### Computed density and mean nearest-neighbour distance for crystals that contain sodium

The values below are calculated with PET-MAD-S 1.6 in UPET and cover the density and mean nearest-neighbour distance of 8 crystals that contain sodium. The mean atomic mass is fixed by the formula and needs no calculation.

```
crystal,structure,mean atomic mass (u),density (g/cm³),mean nearest-neighbour distance (Å)
NaSn,P4/mmm,71,4.575,3.2443
Na2TiMoO6,P4/mmm,29,4.140,2.0242
Na4Br3Cl,Pm-3m,46,3.013,2.9354
Na6BiN,P-6m2,45,3.144,2.6845
Na2TaNbO6,R-3,42,5.843,2.0607
NaNbO3,R-3,33,4.266,1.9816
NaAgGeS3,P2_1,50,3.494,2.3375
NaInTe2,I4/mcm,98,5.201,3.0046
```

The mean atomic mass mostly increases along with the mean nearest-neighbour distance: a larger mean nearest-neighbour distance usually comes with a higher mean atomic mass. NaSn departs from this trend: its mean nearest-neighbour distance is larger than that of NaInTe2 (3.2443 Å against 3.0046 Å), yet its mean atomic mass is lower (71 u against 98 u).